Below you will find 15 crystals of two elements. Their Fermi velocities were calculated with BLYP, and VASP 6.6.1 was the program used. These calculations start from structures that had already been relaxed with PBEsol. Strictly speaking, the mean atomic mass is not a result of these calculations but a value that follows from the formula.

| crystal | structure | mean atomic mass (u) | mean Fermi velocity (×10⁵ m/s) |
|---|---|---|---|
| LiCd | Fd-3m | 59.7 | 10.273 |
| TaSi2 | I4/mmm | 79.0 | 7.670 |
| TiN | rock salt | 30.9 | 6.909 |
| TiRu | CsCl type | 74.5 | 6.560 |
| IrRu | WC type | 146.6 | 5.614 |
| RuMo | WC type | 98.5 | 5.254 |
| AlRe3 | R-3m | 146.4 | 4.649 |
| Ge3C | P3m1 | 57.5 | 4.450 |
| PdS | NiAs type | 69.2 | 3.489 |
| PtIr | WC type | 193.7 | 3.386 |
| AgIr | WC type | 150.0 | 3.327 |
| NbN | wurtzite | 53.5 | 3.226 |
| MnZn | CsCl type | 60.2 | 2.954 |
| TiH2 | fluorite | 16.6 | 1.890 |
| FeGe | zinc blende | 64.2 | 1.820 |

Next, look at Fermi velocity against mean atomic mass. Here the values do not follow any clear pattern. The highest Fermi velocity belongs to LiCd, at 10.273 ×10⁵ m/s. At the other end sits FeGe, whose Fermi velocity of 1.820 ×10⁵ m/s is the lowest in the table.